Listed here are 10 crystals of space group P6_3/mmc that contain mercury with their volume per atom and formation energy. The values come from calculations with PBEsol, run in VASP. Being fixed by the formula, the mean atomic mass is listed for reference and was not calculated.

```
crystal  volume per atom (Å³)  mean atomic mass (u)  formation energy (eV/atom)
Ga3Hg                  19.453                 102.4                      0.0611
HgP2                   21.557                  87.5                      0.0321
HgSn3                  25.520                 139.2                      0.0076
HgSe                   28.074                 139.8                     −0.0868
NaHgSb                 28.591                 115.1                     −0.2280
Li2HgPb                22.851                 105.4                     −0.2322
InHgS2                 21.041                  94.9                     −0.3335
La2Hg                  29.780                 159.5                     −0.3476
CsHgSb                 39.335                 151.8                     −0.3991
CsHgBr3                34.533                 114.6                     −1.1395
```

Crystals with a higher formation energy tend to have a smaller volume per atom. Against the trend, HgSn3 combines a higher formation energy than InHgS2 (0.0076 eV/atom versus −0.3335 eV/atom) with a larger volume per atom (25.520 Å³ versus 21.041 Å³).